Worked example: density, formation energy and mean nearest-neighbour distance of crystals that contain tin

Here we look at 12 crystals that contain tin. Their density, formation energy and mean nearest-neighbour distance, given in the table, come from calculations with optB88-vdW carried out in SIESTA. The mean atomic mass is simply obtained from the formula of each crystal, not from the calculations.

```
crystal                    density (g/cm³)  formation energy (eV/atom)  mean atomic mass (u)  mean nearest-neighbour distance (Å)
SnSiO4 (P-3m1)                         2.5                       -1.70                    35                                1.758
MgGe2SnO5 (P3m1)                       4.5                       -1.54                    41                                2.078
SrSnO3 (cubic perovskite)              6.0                       -2.53                    51                                2.233
ZrHf2SnO8 (Cm)                         6.7                       -3.28                    58                                2.071
TiSnSe4 (Pmn2_1)                       5.3                       -0.74                    80                                2.634
MgAgPdSn (F-43m)                       8.0                       -0.38                    89                                2.886
ReSnSe4 (P2/m)                         7.0                       -0.19                   103                                2.589
Ag3Sn (P6_3/mmc)                       9.4                        0.01                   111                                2.983
Cd3Ag2Sn (C2/m)                        8.7                        0.02                   112                                3.023
CdSnTe2 (P4mm)                         6.1                       -0.08                   122                                3.015
CaGeSnPb5O2 (Amm2)                     8.5                       -0.67                   130                                2.586
SnPb3O (Pm-3m)                         9.3                       -0.41                   151                                2.776
```

If we order the crystals by mean nearest-neighbour distance, the formation energy mostly increases along the list, so a larger mean nearest-neighbour distance tends to come with a higher formation energy. SnPb3O and ReSnSe4 go against this tendency. SnPb3O has the larger mean nearest-neighbour distance (2.776 Å against 2.589 Å), yet its formation energy is lower: -0.41 eV/atom against -0.19 eV/atom. The formation energy is highest for Cd3Ag2Sn, at 0.02 eV/atom, and lowest for ZrHf2SnO8, at -3.28 eV/atom.